### Crystals that contain mercury: density, formation energy and mean nearest-neighbour distance

9 crystals that contain mercury listed. Their density, formation energy and mean nearest-neighbour distance were calculated with MACE-MPA-0, run in MACE. Not computed: mean atomic mass. It is fixed by the formula.

```
crystal     structure  density (g/cm³)  mean atomic mass (u)  formation energy (eV/atom)  mean nearest-neighbour distance (Å)
Cd5HgTe3S3       P3m1            5.431                   103                     -0.4483                                 2.67
CdHg3Te4        P-43m            6.878                   153                     -0.2650                                 2.88
Mn6ZnHgCN        P4mm            8.515                    62                     -0.1003                                 2.11
Cd3HgSe4         R-3m            7.396                   107                     -0.3746                                 2.88
Hg2TeSe          P3m1            7.407                   152                     -0.1897                                 2.76
HgPb2Se3         Immm            8.379                   142                     -0.3831                                 2.97
Au2HgSnSe4      I-42m            7.382                   129                     -0.1508                                 2.64
Mg6HgS7          R-3m            3.662                    41                     -1.1989                                 2.62
MgZnHg2Te4       Pmm2            6.007                   125                     -0.4273                                 2.80
```

Where the mean atomic mass is higher, the mean nearest-neighbour distance is mostly larger as well. One case that does not fit: Hg2TeSe against Cd3HgSe4. The mean atomic mass of Hg2TeSe is higher (152 u against 107 u). Its mean nearest-neighbour distance is smaller (2.76 Å against 2.88 Å). HgPb2Se3 has the largest mean nearest-neighbour distance in the table, 2.97 Å. Mn6ZnHgCN has the smallest, 2.11 Å. A calculation like this does not prove a crystal can be made. Some entries here are paper crystals only.